For 13 crystals that contain gallium we calculated the formation energy and mean nearest-neighbour distance with PET-OMat-S in UPET 0.3.1. The values are set out in the following table.

| crystal | formation energy (eV/atom) | mean nearest-neighbour distance (Å) |
|---|---|---|
| ScAl2GaN4 (P3m1) | -1.22 | 1.947 |
| Al7GaN8 (P4/mmm) | -1.12 | 2.027 |
| Sc3GaIn2N6 (C2/m) | -0.85 | 2.241 |
| Al5Ga2InAs2P6 (P1) | -0.48 | 2.407 |
| AlGa4P5 (I-4) | -0.46 | 2.382 |
| Al2GaInP4 (Pm) | -0.46 | 2.399 |
| Ga2Tl2Te3Se (Pma2) | -0.42 | 2.815 |
| AlGaAu (R-3m) | -0.34 | 2.621 |
| TiGaSb (Fdd2) | -0.33 | 2.773 |
| GaInSbAs (Cm) | -0.17 | 2.615 |
| AlGa3InSb4As (Cm) | -0.17 | 2.637 |
| Ga2InSb2P (I-4m2) | -0.13 | 2.609 |
| Mn6AlGa (Cmmm) | -0.12 | 2.555 |

A larger mean nearest-neighbour distance tends to go with a higher formation energy, although not in every case. Ga2Tl2Te3Se and Mn6AlGa are an exception: the mean nearest-neighbour distance of Ga2Tl2Te3Se is larger (2.815 Å against 2.555 Å), but its formation energy of -0.42 eV/atom is lower than that of Mn6AlGa (-0.12 eV/atom). The comparison of TiGaSb with Ga2InSb2P also runs counter to the pattern. The mean nearest-neighbour distance is larger for TiGaSb (2.773 Å against 2.609 Å), whereas the formation energy of TiGaSb is lower (-0.33 eV/atom against -0.13 eV/atom). Splitting the table, the 3 crystals that contain nitrogen give a mean formation energy of -1.06 eV/atom and the others -0.31 eV/atom. Of the crystals listed, Mn6AlGa has the highest formation energy (-0.12 eV/atom) and ScAl2GaN4 the lowest (-1.22 eV/atom).

Calculations of this kind do not show whether all of these crystals can be made, and some exist only on paper.